The following Fermi velocity, mean nearest-neighbour distance and formation energy of 6 crystals that contain palladium come from calculations I ran in VASP with r2SCAN.

```
crystal  structure  mean Fermi velocity (×10⁵ m/s)  mean nearest-neighbour distance (Å)  formation energy (eV/atom)
PdTeSe        P3m1                           5.989                               2.6175                      -0.332
SrPd          Cmcm                           3.373                               2.9818                      -0.608
AgPd2Sn      P-6m2                           7.071                               2.7028                      -0.176
PdSe     rock salt                           9.522                               2.6272                      -0.257
TaPd        P4/nmm                           4.790                               2.6987                      -0.375
LaPd2       P6/mmm                           4.584                               2.8186                      -0.790
```

Crystals with a higher Fermi velocity mostly have a higher formation energy as well. The tendency does not hold for PdSe and AgPd2Sn. Although PdSe has the higher Fermi velocity, 9.522 ×10⁵ m/s compared with 7.071 ×10⁵ m/s, its formation energy of -0.257 eV/atom is lower than the -0.176 eV/atom of AgPd2Sn. At the top end of formation energy is AgPd2Sn with -0.176 eV/atom. At the bottom end is LaPd2 with -0.790 eV/atom.